### Crystals that contain phosphorus: density of states near the Fermi level and Fermi velocity

For 8 crystals that contain phosphorus, the table gives density of states near the Fermi level and Fermi velocity as calculated with PBEsol in GPAW 26.7.0.

| crystal | structure | DOS within 0.2 eV of the Fermi level (states/eV per atom) | mean Fermi velocity (×10⁵ m/s) |
|---|---|---|---|
| Cu2PF | R-3m | 0.321 | 5.87 |
| WP | WC type | 0.380 | 6.86 |
| NbP | zinc blende | 1.022 | 2.94 |
| MnCrSbP | P3m1 | 0.847 | 2.56 |
| MnP | NiAs type | 0.771 | 3.17 |
| MgCrPBr | Pmm2 | 0.403 | 2.80 |
| TlAuP2 | R3m | 0.602 | 5.99 |
| MoP | zinc blende | 1.049 | 2.60 |

MoP has the highest density of states near the Fermi level, 1.049 states/eV per atom, and Cu2PF the lowest, 0.321 states/eV per atom. The density of states near the Fermi level mostly falls as the Fermi velocity rises: a higher Fermi velocity tends to mean a lower density of states near the Fermi level. Exceptions exist. For MnP, the Fermi velocity is 3.17 ×10⁵ m/s and the density of states near the Fermi level 0.771 states/eV per atom, for MgCrPBr they are 2.80 ×10⁵ m/s and 0.403 states/eV per atom, so the Fermi velocity of MnP is higher while its density of states near the Fermi level is higher.